### Computed effective hole mass and minimum direct gap for crystals of space group Imm2

The table lists the effective hole mass and minimum direct gap of 11 crystals of space group Imm2, calculated with r2SCAN in VASP 6.6.1.

```
crystal     hole mass (mₑ)  minimum direct gap (eV)
GaInBN3              0.395                     1.41
Ga5As4P              0.172                     1.18
Cd4HgTe5             0.186                     0.76
LaSc3Se6             0.523                     1.00
Sc3AlInN5            0.492                     1.46
Zn2SiH2O5            2.491                     4.01
Hg2SiH2O5            1.899                     1.48
Zn2Hg2SnS5           1.469                     1.50
Cd2SiH2O5            2.403                     2.90
Ti2SiGeO8            1.591                     1.93
AlGa4As4P            0.186                     1.43
```

- In terms of effective hole mass, Zn2SiH2O5 (2.491 mₑ) and Ga5As4P (0.172 mₑ) mark the two ends of the range.
- Crystals with a larger minimum direct gap tend to have a larger effective hole mass as well.
- AlGa4As4P and LaSc3Se6 run against this tendency. The minimum direct gap of AlGa4As4P is larger (1.43 eV against 1.00 eV), yet its effective hole mass is smaller (0.186 mₑ against 0.523 mₑ).
- In the series Zn2SiH2O5 2.491 mₑ, Cd2SiH2O5 2.403 mₑ, Hg2SiH2O5 1.899 mₑ, where one element moves down its group, the effective hole mass falls at each step.